### Table of minimum optical phonon frequency and volume per atom for crystals of space group R-3m

Listed below are the minimum optical phonon frequency and volume per atom of 12 crystals of space group R-3m. All values were calculated with AM05 using SIESTA.

| crystal | min. optical phonon at Γ (cm⁻¹) | volume per atom (Å³) |
|---|---|---|
| Zr2BC | 199 | 13.5 |
| YAlN2 | 176 | 11.4 |
| ScInN2 | 136 | 12.0 |
| Cd2NF | 105 | 14.4 |
| SrHfN2 | 93 | 14.1 |
| SrZrN2 | 91 | 14.4 |
| Cu3AgO2 | 84 | 13.8 |
| AgAu3O2 | 66 | 17.3 |
| Li6SeC | 65 | 12.2 |
| Ba2CuClO2 | 45 | 24.9 |
| Pb2TeSe | 44 | 31.7 |
| Na3AgO2 | -48 | 19.8 |

The minimum optical phonon frequency ranges from -48 cm⁻¹ for Na3AgO2 to 199 cm⁻¹ for Zr2BC. The minimum optical phonon frequency mostly decreases as the volume per atom increases. An exception is Cd2NF: its volume per atom is larger than that of Li6SeC (14.4 Å³ against 12.2 Å³), yet its minimum optical phonon frequency is higher (105 cm⁻¹ against 65 cm⁻¹). Crystals that contain oxygen, 4 in number, have a mean minimum optical phonon frequency of 37 cm⁻¹. For the others the mean is 114 cm⁻¹.

Negative entries among the phonon frequencies stand for imaginary modes, which show that the structure is unstable in this form.